For 7 crystals of four elements, the densities below were computed with LDA using VASP 6.6.1. No calculation is needed for the mean atomic mass: the formula gives it.

```
crystal	structure	mean atomic mass (u)	density (g/cm³)
Bi2Sb2Te5S	P1	133.2	7.201
Ge2BiSbTe5	Cm	123.8	6.833
TiPdRu2Si2	P-6m2	68.8	8.525
Ba4Sn5PbO15	P4/mmm	63.6	7.777
Ti5AlRuC3	R3m	40.3	5.539
Li2TaNbO6	C2/m	38.4	5.586
KLi4TaO5	P-1	29.8	4.791
```

The density is highest for TiPdRu2Si2, at 8.525 g/cm³, and lowest for KLi4TaO5, at 4.791 g/cm³. In most pairs of crystals, the one with the higher mean atomic mass also has the higher density. Bi2Sb2Te5S goes against this: its mean atomic mass is higher than that of TiPdRu2Si2 (133.2 u against 68.8 u), yet its density is lower (7.201 g/cm³ against 8.525 g/cm³). Although the atoms of Bi2Sb2Te5S are heavier, its volume per atom of 30.703 Å³, against 13.395 Å³ for TiPdRu2Si2, makes it the less dense of the two. A further exception concerns Ge2BiSbTe5 and Ba4Sn5PbO15. Although the mean atomic mass of Ge2BiSbTe5 is higher (123.8 u against 63.6 u), its density is lower (6.833 g/cm³ against 7.777 g/cm³). Ge2BiSbTe5 is less dense than Ba4Sn5PbO15 although its atoms are heavier, because they take up more room: 30.081 Å³ per atom against 13.581 Å³.